This table holds calculated density and mean nearest-neighbour distance of 14 crystals of space group Cm. Method: LDA, program: CP2K 2026.2. Unlike the other columns, mean atomic mass needs no calculation beyond the formula.

| crystal | mean atomic mass (u) | density (g/cm³) | mean nearest-neighbour distance (Å) |
|---|---|---|---|
| AlGa2InAsP3 | 56.14 | 4.3 | 2.3708 |
| Al4InSb5 | 83.15 | 4.7 | 2.6490 |
| GaAlSb2 | 85.06 | 5.0 | 2.6265 |
| Mg2Cd3O5 | 46.58 | 5.5 | 2.0265 |
| Zn2TeS | 72.60 | 5.3 | 2.3896 |
| Al4CoNi3Si4 | 37.94 | 4.7 | 2.3107 |
| MgZn3O4 | 35.56 | 5.1 | 1.9532 |
| Cu4HgSe2S3 | 70.89 | 6.2 | 2.2570 |
| B2AsN | 27.64 | 4.4 | 1.6283 |
| In4B2As3P3 | 66.55 | 5.3 | 2.1936 |
| GaIn3Sb2As2 | 100.94 | 5.8 | 2.5778 |
| Al3Ga2As2N3 | 41.23 | 4.8 | 2.0911 |
| AlGa4AsP4 | 50.47 | 4.1 | 2.3485 |
| AlGa2N3 | 34.74 | 5.3 | 1.9022 |

A higher mean atomic mass is mostly found in crystals whose mean nearest-neighbour distance is larger. Compare AlGa2InAsP3 and Cu4HgSe2S3: the mean nearest-neighbour distance is larger for AlGa2InAsP3 (2.3708 Å, against 2.2570 Å), but the mean atomic mass is lower (56.14 u, against 70.89 u). Al4InSb5 has the largest mean nearest-neighbour distance in the table, 2.6490 Å, and B2AsN the smallest, 1.6283 Å.